Net spin moment per atom and degree of spin polarisation near the Fermi level across crystals that contain selenium

The net spin moment per atom and degree of spin polarisation near the Fermi level of 10 crystals that contain selenium were calculated with r2SCAN+rVV10 in VASP 6.6.1 and are gathered in the table that follows. The crystal structures used here had been relaxed beforehand with PBEsol.

```
crystal	structure	net moment per atom (μB)	degree of spin polarisation (%)
Sr2FeMoSe6	Fm-3m	0.58	9.6
Fe3Se4	C2/m	0.62	16.0
Co3Sn2TeSe	R3m	0.52	25.4
La2AlFeSe6	Fm-3m	0.42	34.7
NbVSe4	Cmmm	0.29	55.5
VSeO	Pmn2_1	0.46	63.4
Ba2CuMoSe6	I4/m	0.15	80.2
BaFe2Se4	I4/m	0.86	82.8
Li2VSe2	P-4m2	0.60	99.8
Li2CrSe2	P-4m2	0.80	100.0
```

The degree of spin polarisation near the Fermi level ranges from 9.6 % for Sr2FeMoSe6 to 100.0 % for Li2CrSe2. The net spin moment per atom and the degree of spin polarisation near the Fermi level show no clear relation in this table.